Here we compare 6 films that contain titanium. For each one the table gives the work function and density of states near the Fermi level. The values come from HSE06 calculations in the unnamed code. Before these calculations we relax all structures with r2SCAN.

| crystal | crystal structure | film | work function (eV) | DOS within 0.2 eV of the Fermi level (states/eV per atom) |
|---|---|---|---|---|
| Hf2TiN3(100) | P2_1/m | 10.8 Å | 3.964 | 0.284 |
| HfTiNbN3(11-20) | P3m1 | 9.3 Å | 2.869 | 0.314 |
| Hf2Ti2C3N(11-20) | R-3m | 7.9 Å | 3.631 | 0.211 |
| ZrTiC2(11-20) | R-3m | 8.0 Å | 3.751 | 0.252 |
| TiSi(110) | Pnma | 7.9 Å | 3.984 | 0.368 |
| TiAl4Co(010) | Amm2 | 3.9 Å | 4.362 | 0.485 |

At the top of the work function scale stands TiAl4Co(010), with 4.362 eV. At the bottom stands HfTiNbN3(11-20), with 2.869 eV. The table shows a trend. The density of states near the Fermi level is usually higher in crystals whose work function is larger. An exception is ZrTiC2(11-20) against HfTiNbN3(11-20). Its work function is larger (3.751 eV against 2.869 eV), yet its density of states near the Fermi level is lower (0.252 states/eV per atom against 0.314 states/eV per atom).